# Calculated shear modulus, transverse speed of sound and elastic constant C11 for crystals of space group P4/mmm

This table holds the shear modulus, transverse speed of sound and elastic constant C11 of 10 crystals of space group P4/mmm. The numbers come from SevenNet-l3i5 calculations run in SevenNet 0.13.0.

```
crystal     shear modulus (GPa)  transverse speed of sound (km/s)  C11 (GPa)
RbLaHf2O6                  89.9                             3.369      301.4
BaCaHf2O6                  88.2                             3.474      326.1
Al2CoRu                    82.3                             3.428      318.5
Sr3Nb2SnO9                 72.0                             3.557      314.7
Mn2CoPd                    61.7                             2.700      229.8
ZrHfGe2O6                  59.4                             3.124      237.6
MgPbSeS                    29.7                             2.268       94.9
Ti2AlRu                    25.6                             2.050      192.2
Cd2TeS                     25.3                             1.991       94.3
BaMg4Si3                   22.6                             2.805       83.4
```

Compare the elastic constant C11 and shear modulus columns. Mostly, where the elastic constant C11 is higher, the shear modulus is higher too. The trend is not strict. For Al2CoRu the elastic constant C11 is 318.5 GPa, for RbLaHf2O6 it is 301.4 GPa. So Al2CoRu has the higher elastic constant C11. But the shear modulus of Al2CoRu (82.3 GPa) is lower than that of RbLaHf2O6 (89.9 GPa). Split the table into two groups. The 4 crystals that contain oxygen have a mean shear modulus of 77.4 GPa. The rest have a mean of 41.2 GPa.